**Calculated maximum atomic spin moment and surface energy of films with (11-20) faces**

Using CP2K at the PBE level, we calculated the maximum atomic spin moment and surface energy of 9 films with (11-20) faces. The results are tabulated below.

```
crystal         crystal structure   film  max. spin moment of an atom (μB)  surface energy (J/m²)
Ni(11-20)                     hcp  3.7 Å                               0.9                    2.2
FePd(11-20)               WC type  8.2 Å                               3.3                    1.5
CrSb(11-20)             NiAs type  4.0 Å                               3.8                    0.7
MnSb(11-20)             NiAs type  4.1 Å                               3.8                    0.7
MnCuSe2(11-20)               R-3m  7.4 Å                               4.5                    0.5
CrAuS2(11-20)                R-3m  3.6 Å                               3.3                    0.5
MnZnSO(11-20)                P3m1  7.3 Å                               4.8                    0.4
KTiS2(11-20)                 R-3m  5.5 Å                               0.8                    0.3
TiInAs2(11-20)               P3m1  8.4 Å                               0.3                    0.2
```

MnZnSO(11-20) tops the table for maximum atomic spin moment with 4.8 μB, while TiInAs2(11-20) comes last with 0.3 μB. Sorting by maximum atomic spin moment does not bring the surface energy into any recognisable order. Averaged over the 3 crystals that contain manganese, the maximum atomic spin moment is 4.4 μB. The remaining crystals average 2.1 μB.